### Calculated maximum atomic spin moment and volume per atom of crystals that contain oxygen

The following table summarizes the maximum atomic spin moment and volume per atom of 14 crystals that contain oxygen, as calculated with VASP at the PBE+U level. The mean atomic mass in the table is not a result of the calculations but follows directly from the chemical formula.

| crystal | structure | mean atomic mass (u) | max. spin moment of an atom (μB) | volume per atom (Å³) |
|---|---|---|---|---|
| Eu3Nb2CdO9 | P-3m1 | 59.87 | 6.7 | 14.66 |
| EuZnW2O8 | P2/c | 59.42 | 6.7 | 14.21 |
| Rb2Mn2CoO4 | C2/c | 44.86 | 4.5 | 17.06 |
| YV3HgO8 | Cmc2_1 | 43.87 | 1.9 | 13.00 |
| Rb3V3O8 | P-3m1 | 38.37 | 1.8 | 16.71 |
| MnZn3Ni4O8 | C2/m | 38.37 | 4.6 | 9.93 |
| Sr2TiCrO6 | P1 | 37.11 | 2.0 | 11.98 |
| Mn3NiGe2O8 | Imma | 35.48 | 4.6 | 11.49 |
| ScZn2CrO5 | P6_3/mmc | 34.19 | 3.0 | 11.98 |
| Fe2AsO5 | C2/c | 33.33 | 4.3 | 12.52 |
| Li4Fe5Sb3O16 | P1 | 33.15 | 4.3 | 11.41 |
| MnCo3O6 | Cmmm | 32.77 | 4.0 | 9.58 |
| LiMn4InO10 | Pm | 31.34 | 3.8 | 12.48 |
| MgMnZnO4 | Imma | 29.80 | 3.2 | 10.66 |

- In most cases, the mean atomic mass is higher where the volume per atom is larger.
- This tendency does not hold for LiMn4InO10 and MnZn3Ni4O8. Although LiMn4InO10 has the larger volume per atom of the two (12.48 Å³ against 9.93 Å³), its mean atomic mass, 31.34 u, is lower than that of MnZn3Ni4O8, 38.37 u.
- Of all entries, Rb2Mn2CoO4 shows the largest volume per atom (17.06 Å³) and MnCo3O6 the smallest (9.58 Å³).